## Table: maximum shift of a host atom and defect formation energy of fluorine interstitials

Entries: 14 fluorine interstitials. Columns: maximum shift of a host atom and defect formation energy, as calculated with rev-vdW-DF2 in VASP 6.6.1.

\begin{tabular}{lrrrr}
\hline
crystal & crystal structure & defect & max. shift of a host atom (Å) & defect formation energy (eV) \\
\hline
TiMoSe2S2 & P3m1 & F interstitial, cell of 25 atoms & 0.750 & -2.5 \\
W2SeS3 & P3m1 & F interstitial, cell of 25 atoms & 0.491 & 1.8 \\
GeSb2Te2Se2 & R3m & F interstitial, cell of 29 atoms & 0.488 & -2.2 \\
Mo2TeSe3 & P3m1 & F interstitial, cell of 25 atoms & 0.398 & -0.4 \\
WMoTe3Se & P3m1 & F interstitial, cell of 25 atoms & 0.396 & -0.8 \\
MoTe2 & P6\_3/mmc & F interstitial, +2\% biaxial strain in the (0001) plane, cell of 25 atoms & 0.380 & -0.8 \\
HfTe2 & CdI2 type & F interstitial, −2.4\% biaxial strain in the (0001) plane, cell of 28 atoms & 0.286 & -2.2 \\
WMoO6 & Amm2 & F interstitial, cell of 33 atoms & 0.285 & 1.6 \\
BN & P-6m2 & F interstitial, cell of 37 atoms & 0.284 & 0.2 \\
C & P6\_3/mmc & F interstitial, cell of 49 atoms & 0.235 & 0.5 \\
MoTeSe & P-3m1 & F interstitial, cell of 25 atoms & 0.186 & -0.7 \\
WMoTe4 & P-6m2 & F interstitial, cell of 25 atoms & 0.181 & -1.1 \\
ZrWSb2Cl2 & P-6m2 & F interstitial, cell of 25 atoms & 0.158 & -2.6 \\
Ge2As2Te5 & P-3m1 & F interstitial, cell of 37 atoms & 0.065 & -1.8 \\
\hline
\end{tabular}

Knowing the maximum shift of a host atom of a crystal here says little about its defect formation energy. With almost equal maximum shift of a host atom, 0.491 Å for the F interstitial in W2SeS3 and 0.488 Å for the F interstitial in GeSb2Te2Se2, the two still differ clearly in defect formation energy, at 1.8 eV and -2.2 eV. The F interstitial in TiMoSe2S2 has the largest maximum shift of a host atom (0.750 Å), the F interstitial in Ge2As2Te5 the smallest (0.065 Å). Mean maximum shift of a host atom: 0.452 Å for the 6 crystals that contain selenium, 0.234 Å for the rest.

Defect energies are for neutral defects, with atoms exchanged with the pure elements.